We calculated gap between filled and empty levels and maximum atomic spin moment for 17 point defects in crystals that contain sodium. The runs used mBJ in VASP 6.6.1. Results are in the table. The input structures had already been relaxed using r2SCAN.

| crystal | crystal structure | defect | gap between filled and empty levels (eV) | max. spin moment of an atom (μB) |
|---|---|---|---|---|
| Na4FeO4 | P-1 | 6.25% Mg | 1.50 | 3.99 |
| NaCrSe2 | R-3m | Cd-doped, cell of 28 atoms | 0.21 | 3.00 |
| NaCrS2 | R-3m | S vacancy, cell of 27 atoms | 0.72 | 2.85 |
| KNaMg2F6 | P4/mmm | 16.7% O | 0.00 | 0.90 |
| NaReO4 | I4_1/a | 12.5% N | 2.22 | 0.57 |
| KNa3I4 | Pm-3m | Te-doped, cell of 32 atoms | 0.00 | 0.47 |
| NaNO3 | R-3c | 16.7% F | 3.12 | 0.39 |
| NaHF2 | R-3m | Pb-doped, cell of 32 atoms | 3.45 | 0.37 |
| NaYS2 | R-3m | Y vacancy, cell of 27 atoms | 0.26 | 0.36 |
| NaSi2N3 | Cmc2_1 | 16.7% Cd | 0.49 | 0.35 |
| Na2MgC2O6 | R-3 | B-doped, cell of 44 atoms | 1.58 | 0.34 |
| Na3AsSe3 | R3c | Sn-doped, cell of 28 atoms | 0.83 | 0.32 |
| NaBiS2 | R-3m | As-doped, cell of 28 atoms | 0.00 | 0.24 |
| NaAlI4 | Pnma | I vacancy (site 1 of 3), cell of 23 atoms | 2.79 | 0.19 |
| K2NaGaAs2 | C2/c | Pb-doped, cell of 24 atoms | 0.13 | 0.10 |
| NaH | rock salt | Na vacancy, cell of 53 atoms | 0.00 | 0.07 |
| Na3Sb | P6_3/mmc | Sb vacancy, cell of 23 atoms | 0.00 | 0.02 |

Na4FeO4 with 6.25% Mg has the largest maximum atomic spin moment in the table, at 3.99 μB. The Sb vacancy in Na3Sb has the smallest, at 0.02 μB. There is no clear trend between the gap between filled and empty levels and the maximum atomic spin moment here.